Table of mean nearest-neighbour distance, work function and surface energy for films with (0001) faces

The table below lists the mean nearest-neighbour distance, work function and surface energy of 12 films with (0001) faces, all calculated with PBE in Quantum ESPRESSO.

| crystal | crystal structure | film | mean nearest-neighbour distance (Å) | work function (eV) | surface energy (J/m²) |
|---|---|---|---|---|---|
| La3Y(0001) | P6_3/mmc | 9.0 Å | 3.648 | 3.2 | 0.81 |
| Li(0001) | hcp | 12.7 Å | 2.990 | 3.3 | 0.51 |
| Cd(0001) | hcp | 13.2 Å | 3.032 | 3.8 | 0.24 |
| NbMo2(0001) | CdI2 type | 8.4 Å | 2.612 | 4.0 | 3.10 |
| HfSn2(0001) | P6_222 | 7.7 Å | 2.999 | 4.0 | 1.17 |
| WSi2(0001) | P6_422 | 11.1 Å | 2.506 | 4.4 | 1.90 |
| Zr3N2(0001) | R-3c | 7.9 Å | 2.154 | 4.4 | 2.34 |
| GaCu3(0001) | P6_3/mmc | 8.5 Å | 2.609 | 4.7 | 1.08 |
| CuAu2(0001) | P-3m1 | 13.4 Å | 2.680 | 4.8 | 0.61 |
| Ru(0001) | hcp | 17.2 Å | 2.626 | 5.0 | 2.65 |
| FeCo2(0001) | CdI2 type | 12.3 Å | 2.495 | 5.0 | 2.24 |
| Sn3N4(0001) | P6_3/m | 8.7 Å | 2.031 | 5.7 | 1.52 |

Of the crystals in the table, La3Y(0001) has the largest mean nearest-neighbour distance (3.648 Å) and Sn3N4(0001) the smallest mean nearest-neighbour distance (2.031 Å). On the whole, the work function goes down as the mean nearest-neighbour distance goes up: where the mean nearest-neighbour distance is larger, the work function is mostly smaller. Compare Ru(0001) with Zr3N2(0001): the mean nearest-neighbour distance is 2.626 Å for Ru(0001) and 2.154 Å for Zr3N2(0001), so Ru(0001) has the larger mean nearest-neighbour distance. Even so, its work function of 5.0 eV is larger than the 4.4 eV of Zr3N2(0001).